Calculated volume per atom, elastic constant C11, elastic constant C44 and elastic constant C12 for crystals of space group F-43m

For 16 crystals of space group F-43m, the table gives volume per atom, elastic constant C11, elastic constant C44 and elastic constant C12. Everything in it was computed with MACE-MPA-0 in MACE.

```
crystal    volume per atom (Å³)  C11 (GPa)  C44 (GPa)  C12 (GPa)
TiGaFeCo                  12.31      263.2        134        143
FeNi2Rh                   12.32      170.0        125        215
AlCoCuRh                  12.64      219.2        108        154
TiCo4W                    12.22      299.8         90        163
TaAlCo4                   12.14      306.5         84        173
TiNiWMo                   14.63      272.7         81        186
TaCo4Mo                   12.40      313.4         76        171
NbAlCuPt                  15.22      171.3         70        179
NaLiTi4O8                 11.33      170.2         59        111
TiNbCu4                   13.93      218.2         58        109
MnCoCuPb                  15.15      131.4         51        118
Cr4InCuS8                 18.61      123.5         41         61
Ag2PtSn                   18.28      103.0         39        104
RbLiTi4O8                 12.48      158.1         34        124
InAgAu2                   18.99       80.8         31         98
Be4TeS7                   20.17       71.0         27         35
```

Be4TeS7 has the largest volume per atom in the table (20.17 Å³), and NaLiTi4O8 has the smallest volume per atom (11.33 Å³). Going up in elastic constant C11, the volume per atom mostly goes down: a higher elastic constant C11 tends to come with a smaller volume per atom. TiNiWMo and FeNi2Rh go against it. The elastic constant C11 of TiNiWMo is higher than that of FeNi2Rh (272.7 GPa and 170.0 GPa), but the volume per atom of TiNiWMo is larger: 14.63 Å³ compared with 12.32 Å³. With 171.3 GPa and 170.2 GPa, NbAlCuPt and NaLiTi4O8 are almost level in elastic constant C11. Their volume per atom is another matter: 15.22 Å³ against 11.33 Å³. Taking the 6 crystals that contain cobalt as one group, their mean volume per atom is 12.81 Å³, while the other crystals average 15.60 Å³.